We calculate the Young's modulus, formation energy and elastic constant C44 of 6 crystals of space group R32 with PBE in CP2K, and the table below gives the results.

| crystal | Young's modulus (GPa) | formation energy (eV/atom) | C44 (GPa) |
|---|---|---|---|
| ScAlO3 | 260.83 | -3.18 | 95.94 |
| GaBiO3 | 127.38 | -1.22 | 36.15 |
| AlInO3 | 218.58 | -2.13 | 74.86 |
| CaHfS3 | 71.27 | -1.78 | 31.85 |
| CaZrS3 | 63.02 | -1.75 | 27.61 |
| Nb3V3As2 | 227.31 | -0.35 | 98.53 |

We see Young's modulus and elastic constant C44 move together in most rows: a crystal with a higher Young's modulus usually has a higher elastic constant C44. ScAlO3 and Nb3V3As2 go against this tendency: ScAlO3 has the higher Young's modulus (260.83 GPa against 227.31 GPa), yet its elastic constant C44 is lower, 95.94 GPa against 98.53 GPa. The elastic constant C44 ranges from 27.61 GPa for CaZrS3 to 98.53 GPa for Nb3V3As2.